## Calculated change in volume per atom, distance to the site's neighbours and maximum gap near the Fermi level across point defects in crystals that contain carbon

We run tblite with GFN1-xTB on 9 point defects in crystals that contain carbon and report their calculated change in volume per atom, distance to the site's neighbours and maximum gap near the Fermi level in the table.

| crystal | crystal structure | defect | change in volume (%) | mean distance to neighbours (Å) | max. gap near the Fermi level (eV) |
|---|---|---|---|---|---|
| Ge3C5 | P-43m | B-doped, cell of 64 atoms | -1.744 | 1.75 | 2.4 |
| SiC | R-3m | 7.14% Ga | 1.262 | 2.13 | 0.8 |
| Si5PbC6 | Cm | Ga-doped, cell of 24 atoms | 1.484 | 2.11 | 1.8 |
| Si4SnC5 | P3m1 | Bi-doped, cell of 40 atoms | 1.861 | 2.22 | 1.3 |
| GeC | zinc blende | 12.5% P | 9.986 | 2.32 | 0.9 |
| Si5SnC6 | Cm | In-doped, cell of 36 atoms | 1.742 | 2.25 | 2.5 |
| SiGe5C6 | P31m | N-doped, cell of 36 atoms | 1.045 | 2.07 | 2.0 |
| C | R-3m | O-doped, cell of 32 atoms | -0.099 | 1.46 | 0.4 |
| Si6SnC7 | R3m | 4.76% P | 2.448 | 2.24 | 1.2 |

- Crystals with a larger change in volume per atom mostly have a larger distance to the site's neighbours as well.
- An exception is Ga-doped Si5PbC6, whose change in volume per atom of 1.484 % is larger than that of SiC with 7.14% Ga (1.262 %), while its distance to the site's neighbours, 2.11 Å, is smaller than that of SiC with 7.14% Ga, 2.13 Å.
- The mean distance to the site's neighbours reaches 2.17 Å among the 6 crystals that contain silicon and 1.84 Å among the rest.